**Calculated surface energy and mean nearest-neighbour distance of films with (11-20) faces that contain palladium**

Listed here are 9 films with (11-20) faces that contain palladium with their surface energy and mean nearest-neighbour distance. I obtained every value from PET-OMat-S calculations run in UPET.

```json
[
  {"crystal": "PdIr(11-20)", "crystal structure": "R-3m", "film": "8.2 Å", "surface energy (J/m²)": 2.1, "mean nearest-neighbour distance (Å)": 2.634},
  {"crystal": "Ni4PdPt2(11-20)", "crystal structure": "R3m", "film": "5.3 Å", "surface energy (J/m²)": 2.0, "mean nearest-neighbour distance (Å)": 2.470},
  {"crystal": "Ni2Pd(11-20)", "crystal structure": "P-3m1", "film": "5.2 Å", "surface energy (J/m²)": 1.9, "mean nearest-neighbour distance (Å)": 2.439},
  {"crystal": "Co2Pd(11-20)", "crystal structure": "CdI2 type", "film": "6.6 Å", "surface energy (J/m²)": 1.9, "mean nearest-neighbour distance (Å)": 2.430},
  {"crystal": "NiPd(11-20)", "crystal structure": "WC type", "film": "5.4 Å", "surface energy (J/m²)": 1.7, "mean nearest-neighbour distance (Å)": 2.474},
  {"crystal": "CoPdO2(11-20)", "crystal structure": "R-3m", "film": "4.3 Å", "surface energy (J/m²)": 1.3, "mean nearest-neighbour distance (Å)": 1.903},
  {"crystal": "AuPd(11-20)", "crystal structure": "WC type", "film": "7.0 Å", "surface energy (J/m²)": 1.2, "mean nearest-neighbour distance (Å)": 2.741},
  {"crystal": "NiPdBiSb(11-20)", "crystal structure": "P3m1", "film": "6.2 Å", "surface energy (J/m²)": 0.7, "mean nearest-neighbour distance (Å)": 2.614},
  {"crystal": "Rb2PdC2(11-20)", "crystal structure": "P-3m1", "film": "10.9 Å", "surface energy (J/m²)": 0.3, "mean nearest-neighbour distance (Å)": 2.109}
]
```

I find the largest value of surface energy for PdIr(11-20), 2.1 J/m², and the smallest for Rb2PdC2(11-20), 0.3 J/m². In this set, knowing the surface energy of a crystal tells little about its mean nearest-neighbour distance.